**Crystals of space group P4/nmm that contain arsenic: density of states near the Fermi level, lattice parameter a and density**

For 11 crystals of space group P4/nmm that contain arsenic we calculated the density of states near the Fermi level, lattice parameter a and density with PBEsol in the unnamed code, and the table collects those values. Keep in mind that the mean atomic mass comes from the formula, not from the calculations.

| crystal | DOS within 0.2 eV of the Fermi level (states/eV per atom) | mean atomic mass (u) | a (Å) | density (g/cm³) |
|---|---|---|---|---|
| YInPt2As | 0.6 | 134 | 4.597 | 10.962 |
| WSiAs | 0.5 | 96 | 3.453 | 10.450 |
| NiRhAs | 0.2 | 79 | 3.557 | 10.167 |
| TaSiAs | 0.2 | 95 | 3.477 | 9.939 |
| MoSiAs | 0.6 | 66 | 3.438 | 7.303 |
| LuCrAsS | 0.3 | 83 | 4.411 | 7.303 |
| LaFeAsO | 0.6 | 71 | 3.966 | 7.115 |
| YFeAsO | 0.5 | 59 | 3.846 | 6.579 |
| LaCrAsO | 0.4 | 70 | 4.056 | 6.570 |
| LaCrAsS | 0.2 | 74 | 4.529 | 5.671 |
| NaFeAs | 0.5 | 51 | 3.861 | 4.994 |

For lattice parameter a, the two ends are YInPt2As at 4.597 Å and MoSiAs at 3.438 Å. Lattice parameter a and density don't seem to be connected in any clear way for these crystals. Averaged over the 3 crystals that contain silicon, the lattice parameter a is 3.456 Å, while the others come to 4.103 Å. So two crystals can match in lattice parameter a and still differ in density: TaSiAs and MoSiAs have 3.477 Å and 3.438 Å, but 9.939 g/cm³ and 7.303 g/cm³.